Overview of lattice parameter b, mean nearest-neighbour distance and formation energy in crystals of space group Pm that contain silicon

This page collects the lattice parameter b, mean nearest-neighbour distance and formation energy of 9 crystals of space group Pm that contain silicon, as calculated with LDA in Quantum ESPRESSO 7.5. Unlike the other columns, the mean atomic mass comes straight from the formula rather than from the calculations.

| crystal | mean atomic mass (u) | b (Å) | mean nearest-neighbour distance (Å) | formation energy (eV/atom) |
|---|---|---|---|---|
| ZrTiNi2Si4 | 46.10 | 3.7734 | 2.400 | -0.6667 |
| NiPtSiGe | 88.62 | 3.4598 | 2.334 | -0.5521 |
| TiNi2PtSi4 | 59.08 | 3.0497 | 2.358 | -0.5081 |
| WSiC2 | 58.99 | 3.0966 | 1.902 | 0.2998 |
| TaSiC2 | 58.26 | 3.1819 | 1.919 | 0.0598 |
| HfSi4GeN8 | 33.97 | 2.9944 | 1.752 | -1.2420 |
| NiPdSiGe | 66.46 | 3.3932 | 2.334 | -0.5173 |
| ZrTiSiGe | 59.95 | 3.7081 | 2.553 | -0.8386 |
| ZrHfNi2Si4 | 62.43 | 3.8092 | 2.420 | -0.6918 |

In this set, HfSi4GeN8 has the smallest lattice parameter b, at 2.9944 Å, and ZrHfNi2Si4 the largest lattice parameter b, at 3.8092 Å. There is a general tendency here: where the lattice parameter b is larger, the mean nearest-neighbour distance is usually larger as well.

This does not hold for TaSiC2 and TiNi2PtSi4. The lattice parameter b of TaSiC2 is larger (3.1819 Å against 3.0497 Å), but its mean nearest-neighbour distance of 1.919 Å is smaller than the 2.358 Å of TiNi2PtSi4. Of the crystals in the table, 3 contain zirconium. Their mean lattice parameter b is 3.7636 Å, while that of the others is 3.1959 Å.